### Effective electron mass, band gap and effective hole mass for crystals that contain calcium

This table holds calculated effective electron mass, band gap and effective hole mass for 7 crystals that contain calcium. The calculations used AM05 as implemented in VASP. Geometries come from an earlier relaxation with r2SCAN.

| crystal | electron mass (mₑ) | band gap (eV) | hole mass (mₑ) |
|---|---|---|---|
| CaBi2O6 (Pmn2_1) | 1.005 | 0.6 | 3.5 |
| CaSeO4 (I4_1/a) | 0.552 | 3.6 | 6.4 |
| CaMg3C8 (Immm) | 0.462 | 1.9 | 1.4 |
| CaAlNO (Pmc2_1) | 0.368 | 1.9 | 1.2 |
| CaCdBi4O12 (Pm) | 0.616 | 0.4 | 2.3 |
| CaZrO3 (Cmcm) | 0.647 | 3.6 | 1.0 |
| CaMoO4 (I4_1/a) | 2.594 | 3.4 | 2.2 |

The band gap and the effective hole mass show no consistent connection here.